**Films with (100) faces, work function and density of states near the Fermi level**

For 12 films with (100) faces, work function and density of states near the Fermi level were calculated with WC in SIESTA 5.4.2, and the table gives the results. Relaxation of the structures was done earlier, with PBE.

| crystal | crystal structure | film | work function (eV) | DOS within 0.2 eV of the Fermi level (states/eV per atom) |
|---|---|---|---|---|
| LaScSi(100) | I4/mmm | 4.3 Å | 1.80 | 1.219 |
| TiNi4W(100) | C2/m | 7.8 Å | 4.35 | 1.139 |
| Ni3Te2(100) | P2_1/m | 12.2 Å | 4.29 | 1.028 |
| CuSeS(100) | Pca2_1 | 6.0 Å | 5.42 | 0.892 |
| HfCo2Si2(100) | I4/mmm | 3.7 Å | 4.54 | 0.873 |
| SrPd2As2(100) | P4/nmm | 4.5 Å | 3.79 | 0.740 |
| MnGeSn(100) | P4/nmm | 10.8 Å | 4.31 | 0.642 |
| CoNiSiGe(100) | P2_1 | 9.1 Å | 4.48 | 0.534 |
| LaPd2As2(100) | I4/mmm | 8.7 Å | 3.85 | 0.522 |
| Pt2SiGe(100) | Pmn2_1 | 7.3 Å | 4.75 | 0.425 |
| ZrGa3(100) | I4/mmm | 6.0 Å | 4.09 | 0.425 |
| Al4CuRu(100) | P4/nmm | 8.3 Å | 4.03 | 0.392 |

CuSeS(100) has the largest work function in the table, 5.42 eV. The smallest belongs to LaScSi(100), with 1.80 eV. Across these crystals, density of states near the Fermi level and work function appear unrelated.